### Computed formation energy and maximum atomic spin moment for a set of crystals that contain cobalt

For 9 crystals that contain cobalt, the formation energy and maximum atomic spin moment are given in the following table. The values were obtained from calculations with PBE in VASP 6.6.1.

| crystal | structure | formation energy (eV/atom) | max. spin moment of an atom (μB) |
|---|---|---|---|
| SrCa4Co5 | P2_1/m | 0.17 | 1.2 |
| Li2Co3B | P4_332 | 0.00 | 1.1 |
| FeCoNi6 | P4/mmm | -0.03 | 2.9 |
| FeCoNi2 | P4/mmm | -0.06 | 2.8 |
| Li2CoSn | P-3m1 | -0.09 | 0.7 |
| Ti6Ga16Co7 | Fm-3m | -0.37 | 0.0 |
| CoRuSi2 | P2_1 | -0.58 | 0.7 |
| Zr6Co16Si7 | Fm-3m | -0.68 | 0.0 |
| La3Co4Pt2Ge6 | P4mm | -0.69 | 0.6 |

In general, the formation energy tends to be higher where the maximum atomic spin moment is larger. This is a tendency, not a strict rule. Not all crystals follow the trend, as FeCoNi6 and SrCa4Co5 show. The maximum atomic spin moment is larger for FeCoNi6 (2.9 μB versus 1.2 μB), but the formation energy of FeCoNi6, -0.03 eV/atom, is lower than that of SrCa4Co5, 0.17 eV/atom. The highest formation energy in the table is found for SrCa4Co5 (0.17 eV/atom), and the lowest formation energy for La3Co4Pt2Ge6 (-0.69 eV/atom).